**Crystals of space group Cm, volume per atom, density and formation energy**

Calculated volume per atom, density and formation energy of 9 crystals of space group Cm are given below. Method: PBE+D3(BJ). Program: VASP. The column of mean atomic mass follows directly from each formula.

```
crystal     volume per atom (Å³)  mean atomic mass (u)  density (g/cm³)  formation energy (eV/atom)
Bi4Te3Se3                 30.058                145.56             8.04                     -0.2443
HfPt2TeSe5                22.737                121.23             8.85                     -0.5876
TiNbSnTe6                 27.345                113.90             6.92                     -0.4024
In6TeSe4S                 26.414                 97.04             6.10                     -0.4536
Zr2HfSnSe8                24.814                 92.62             6.20                     -1.0703
NbMoSe4                   20.084                 84.12             6.96                     -0.7619
GaIn2Se2S                 26.593                 81.56             5.09                     -0.5178
WMo2Se3S3                 18.589                 78.76             7.04                     -0.8150
HfSn3S8                   22.506                 65.92             4.86                     -0.7885
```

The table shows a tendency toward a larger volume per atom in crystals with a higher formation energy. One exception: NbMoSe4, with formation energy -0.7619 eV/atom, has a volume per atom of 20.084 Å³, while Zr2HfSnSe8, with formation energy -1.0703 eV/atom, has 24.814 Å³. So NbMoSe4 has the higher formation energy but its volume per atom is smaller. The mean volume per atom is 26.639 Å³ among the 4 crystals that contain tellurium and 22.517 Å³ among the others. The largest volume per atom belongs to Bi4Te3Se3, at 30.058 Å³. The smallest belongs to WMo2Se3S3, at 18.589 Å³.